For this table we took 13 crystals that contain nickel and ran PBE calculations in SIESTA to get their formation energies. The mean atomic mass was simply worked out from each formula and was not part of the calculated results.

```
crystal,structure,mean atomic mass (u),formation energy (eV/atom)
Fe3NiC4,Cm,34,0.536
MgNi4S8,R-3m,40,-0.428
Co2NiRuSi8,Cm,42,-0.368
Ti2CoNiSi2,Pmn2_1,45,-0.819
CoNiRu2Si8,P4mm,45,-0.332
Co2Ni2SiGe,P-6m2,56,-0.255
Fe2CoNi,P3m1,57,0.055
FeNi3,P-6m2,58,-0.011
Ni3Pd,Cu3Au type,71,0.054
Zr3HfNi7Ge6,R-3m,76,-0.586
Zr2Hf2Ni7Ge6,Fmmm,82,-0.573
Co2Ni2PdPt3,Pmm2,116,-0.038
Hf2NiIr,P4/mmm,152,-0.660
```

Put side by side, mean atomic mass and formation energy showed no clear relation for these crystals. We grouped together the 3 crystals that contain iron. Their formation energy averaged 0.193 eV/atom, while the other crystals averaged -0.400 eV/atom.